For 10 crystals with the rock-salt structure, the table gives minimum direct gaps. The values come from r2SCAN calculations run in VASP. Geometries come from a prior relaxation with PBE. The mean atomic mass follows directly from each formula and is not a result of the calculations.

```
crystal  mean atomic mass (u)  minimum direct gap (eV)
MgO                        20                      5.3
InN                        64                      1.0
SrO                        52                      3.9
TlBr                      142                      2.6
CaS                        36                      3.6
MgS                        28                      4.5
TlCl                      120                      2.9
SnTe                      123                      0.2
AlN                        20                      6.1
BaSe                      108                      2.6
```

AlN and SnTe mark the two ends of the range in minimum direct gap, with 6.1 eV and 0.2 eV. On the whole, minimum direct gap runs against mean atomic mass: where the mean atomic mass is higher, the minimum direct gap tends to be smaller. The trend does not hold for TlCl and InN. Although the mean atomic mass of TlCl is higher (120 u versus 64 u), its minimum direct gap is larger (2.9 eV versus 1.0 eV).